This section reports the Fermi velocity, degree of spin polarisation near the Fermi level and density of states near the Fermi level of 8 crystals that contain cobalt. The values were calculated with GPAW, using revPBE. These calculations start from structures relaxed with a different method, PBEsol. The mean atomic mass listed for each crystal is fixed by its formula rather than computed.

| crystal | mean Fermi velocity (×10⁵ m/s) | degree of spin polarisation (%) | DOS within 0.2 eV of the Fermi level (states/eV per atom) | mean atomic mass (u) |
|---|---|---|---|---|
| CoCuAu2 (C2/m) | 2.870 | 69.53 | 0.9 | 129.10 |
| CoPt (P4/mmm) | 4.032 | 62.36 | 1.1 | 127.01 |
| FeCoNiPt (Pmmm) | 3.546 | 42.96 | 0.7 | 92.14 |
| Co3Pd (P-6m2) | 3.032 | 67.85 | 1.0 | 70.80 |
| FeCoNiPd (Pmmm) | 3.420 | 58.15 | 0.7 | 69.97 |
| CoCu3 (Cu3Au type) | 2.373 | 70.34 | 0.9 | 62.39 |
| Fe2CoNi (P4/mmm) | 2.467 | 74.83 | 1.1 | 57.33 |
| Al3Co (P-6m2) | 3.955 | 12.20 | 0.6 | 34.97 |

In general, the degree of spin polarisation near the Fermi level is lower where the Fermi velocity is higher. A counterexample is CoPt, whose Fermi velocity (4.032 ×10⁵ m/s) is higher than that of FeCoNiPt (3.546 ×10⁵ m/s) but whose degree of spin polarisation near the Fermi level (62.36 %) is higher than the value for FeCoNiPt (42.96 %). The degrees of spin polarisation near the Fermi level range from 12.20 % for Al3Co to 74.83 % for Fe2CoNi.